# Values of volume per atom and net spin moment per atom for a set of crystals that contain manganese

For 18 crystals that contain manganese, I calculated the volume per atom and net spin moment per atom with PBEsol in VASP, and the results are in the table below. The average atomic mass column needs no calculation beyond the formula itself.

\begin{tabular}{lrrr}
\hline
crystal & volume per atom (Å³) & mean atomic mass (u) & net moment per atom (μB) \\
\hline
MnCoPd3Pt3 (P-4m2) & 14.148 & 127.30 & 0.9 \\
Y2MnCoPb2 (P-4m2) & 22.167 & 117.68 & 0.7 \\
MnFeSn4 (I422) & 18.411 & 97.60 & 0.6 \\
GdMn2 (cubic Laves) & 15.236 & 89.04 & 0.8 \\
NaLiMn3Te4 (Cm) & 27.670 & 78.35 & 1.6 \\
Mn3Cu3Sn2 (P4mm) & 13.870 & 74.11 & 1.0 \\
SrMnCoAs2 (I-4m2) & 17.884 & 70.27 & 0.2 \\
MnZnSe2 (Cm) & 22.920 & 69.56 & 0.0 \\
Mn3HgSeS3 (Pm) & 22.971 & 67.57 & 1.9 \\
VMnPb3O8 (R3m) & 14.103 & 65.81 & 0.2 \\
Mn2ZnCu (P4/mmm) & 12.561 & 59.70 & 0.0 \\
Ba2MnIn2O6 (I4/mmm) & 15.209 & 59.57 & 0.4 \\
Mn4Co3Ni (P4/mmm) & 11.287 & 56.91 & 2.1 \\
Cs2MnH3F3 (Fmm2) & 18.835 & 42.31 & 0.3 \\
Mn3Al4 (Immm) & 13.452 & 38.96 & 0.9 \\
Mn2FeO3 (P-3m1) & 9.939 & 35.62 & 2.1 \\
Mn3C4 (Immm) & 7.567 & 30.41 & 0.4 \\
MnSiN2 (P3m1) & 9.456 & 27.76 & 0.0 \\
\hline
\end{tabular}

Between the mean atomic mass and the net spin moment per atom there is no clear connection in these results.